The table below gives the density of states near the Fermi level and net spin moment per atom of 6 films with (111) faces, all calculated with HSE06 in the unnamed plane-wave code. These values rest on structures relaxed with PBEsol.

```
crystal                             film  DOS within 0.2 eV of the Fermi level (states/eV per atom)  net moment per atom (μB)
Zn2Co3Pt15(111)  11 Å, Zn at the surface                                                        0.5                       0.6
Fe2Co3Pt15(111)  11 Å, Fe at the surface                                                        0.5                       1.0
Mn4Fe4N(111)      8 Å, Fe at the surface                                                        0.3                       2.7
CoPt3(111)       11 Å, Co at the surface                                                        0.5                       0.8
Ti2Co3Pt15(111)  11 Å, Ti at the surface                                                        0.6                       0.5
Mn8N(111)         8 Å, Mn at the surface                                                        0.2                       3.1
```

The net spin moment per atom ranges from 0.5 μB for Ti2Co3Pt15(111) to 3.1 μB for Mn8N(111). As a tendency, a higher density of states near the Fermi level goes with a smaller net spin moment per atom.